# Films that contain hafnium and their calculated surface energy and mean nearest-neighbour distance

Listed below are the surface energy and mean nearest-neighbour distance of 9 films that contain hafnium. The numbers come from calculations with PET-OMat-S as the method and UPET 0.3.1 as the code.

```
crystal,crystal structure,film,surface energy (J/m²),mean nearest-neighbour distance (Å)
HfTi5N6(100),C2/m,6.5 Å,1.3,2.109
HfTaC2(110),P4/mmm,6.8 Å,1.5,2.236
HfTa2C3(001),Cmcm,4.5 Å,1.6,2.168
ZrHfC2(110),P4/mmm,9.3 Å,1.7,2.289
ZrHf(11-20),WC type,9.7 Å,1.8,3.072
MgHfN2(110),I-42d,8.6 Å,1.8,2.032
HfRh3(111),Cu3Au type,9.1 Å,1.9,2.704
HfTiN(010),Pmn2_1,10.3 Å,2.3,2.126
Hf4CN3(010),C2/m,4.8 Å,2.8,2.213
```

- For this set of crystals, knowing the mean nearest-neighbour distance says little about the surface energy.
- Although HfTaC2(110) (2.236 Å) and Hf4CN3(010) (2.213 Å) hardly differ in mean nearest-neighbour distance, the surface energy is 1.5 J/m² for the first and 2.8 J/m² for the second.
- The highest surface energy in this set belongs to Hf4CN3(010) (2.8 J/m²) and the lowest to HfTi5N6(100) (1.3 J/m²).